Runs with PBE in VASP 6.6.1 give the change in volume per atom and distance to the site's neighbours of 14 point defects in crystals that contain oxygen shown below.

| crystal | crystal structure | defect | change in volume (%) | mean distance to neighbours (Å) |
|---|---|---|---|---|
| Rb2Hf2O5 | P4/mmm | Ba-doped, cell of 36 atoms | 0.250 | 3.21 |
| HfMnO3 | R3c | Cu-doped, cell of 40 atoms | -0.538 | 2.50 |
| LaYO3 | Cm | 5.56% N | 0.745 | 2.36 |
| MnO | rock salt | Sb-doped, cell of 32 atoms | 4.633 | 2.31 |
| Hf3GeO8 | P-43m | 16.7% Zr | 0.398 | 2.23 |
| Zn5CdO6 | P3m1 | 20% In | 6.323 | 2.18 |
| Mg2Al3GaO8 | C2/m | In-doped, cell of 28 atoms | 5.045 | 2.17 |
| MgCO3 | R-3c | Co-doped, cell of 40 atoms | -0.070 | 2.13 |
| MgAl2O4 | R3m | F-doped, cell of 28 atoms | 3.262 | 2.10 |
| ZrHfS3O | Amm2 | N-doped, cell of 24 atoms | 0.353 | 2.05 |
| Zr3HfO8 | P-42m | Nb-doped, cell of 24 atoms | -0.976 | 2.02 |
| ZnSiO3 | R32 | Ga-doped, cell of 40 atoms | 1.690 | 2.01 |
| HfSnO4 | Cmmm | W-doped, +1.6% biaxial strain in the (100) plane, cell of 24 atoms | 0.589 | 2.00 |
| ScBO3 | R-3c | Zn-doped, cell of 40 atoms | 2.683 | 1.83 |

The change in volume per atom is largest for Zn5CdO6 with 20% In, at 6.323 %, and smallest for Nb-doped Zr3HfO8, at -0.976 %. No clear trend links change in volume per atom to distance to the site's neighbours in this table. The mean change in volume per atom is 0.013 % for the 6 crystals that contain hafnium and 3.039 % for all others.